Formation energy and lattice parameter a across a set of crystals of space group R3m that contain nitrogen

For 10 crystals of space group R3m that contain nitrogen, the table gives the formation energy and lattice parameter a obtained from AM05 calculations in SIESTA. Mean atomic masses in the table follow directly from the formulas and are not results of the calculations.

| crystal | mean atomic mass (u) | formation energy (eV/atom) | a (Å) |
|---|---|---|---|
| GaInAsN | 68.4 | -0.05 | 3.77 |
| KLaBrN | 68.0 | -1.46 | 3.92 |
| ZnSnN2 | 53.0 | 0.01 | 3.40 |
| Al2Ga3As2N3 | 45.5 | -0.35 | 3.47 |
| Y2Sc2InN5 | 45.3 | -1.61 | 3.32 |
| MgSnN2 | 42.8 | -0.33 | 3.44 |
| ZnGeN2 | 41.5 | -0.16 | 3.20 |
| MgGeN2 | 31.2 | -0.46 | 3.23 |
| ZnSiN2 | 30.4 | -0.66 | 3.06 |
| MgSiN2 | 20.1 | -0.95 | 3.09 |

Crystals with a higher mean atomic mass mostly have a larger lattice parameter a as well. An exception is GaInAsN against KLaBrN: GaInAsN has the higher mean atomic mass of the two (68.4 u against 68.0 u), yet its lattice parameter a of 3.77 Å is smaller than that of KLaBrN (3.92 Å). At 3.92 Å, the lattice parameter a of KLaBrN is the largest in the set. That of ZnSiN2, 3.06 Å, is the smallest.